## Computed mean nearest-neighbour distance and formation energy for crystals of space group Pmm2

Listed here are 9 crystals of space group Pmm2 together with their mean nearest-neighbour distance and formation energy, which were computed with PET-OMat-S using UPET 0.3.1. The column of mean atomic masses is taken from the formulas and does not come from the calculations.

```
crystal      mean nearest-neighbour distance (Å)  formation energy (eV/atom)  mean atomic mass (u)
Y2Sc3Al3N8                                 2.161                      -1.455                 31.61
MnCoNi2                                    2.495                      -0.052                 57.81
TiTaAl4Co6                                 2.519                      -0.508                 57.53
GaIn3SbP3                                  2.540                      -0.186                 78.61
Na4Mn4As3P                                 2.571                      -0.360                 47.29
HfTi4Ta3Si8                                2.610                      -0.412                 71.09
Ta3V3Sb2                                   2.633                      -0.081                117.40
Zr2HfTaSi4                                 2.682                      -0.445                 81.78
CuPd5Sn2                                   2.766                      -0.447                104.13
```

There is a general tendency for the mean atomic mass to be higher in crystals whose mean nearest-neighbour distance is larger. The tendency does not hold for every pair. Na4Mn4As3P has the larger mean nearest-neighbour distance (2.571 Å against 2.495 Å for MnCoNi2), yet its mean atomic mass of 47.29 u is lower than that of MnCoNi2, at 57.81 u. HfTi4Ta3Si8 and Ta3V3Sb2 nearly match in mean nearest-neighbour distance, at 2.610 Å and 2.633 Å, but not in mean atomic mass, where they give 71.09 u and 117.40 u. The mean nearest-neighbour distance ranges from 2.161 Å for Y2Sc3Al3N8 up to 2.766 Å for CuPd5Sn2.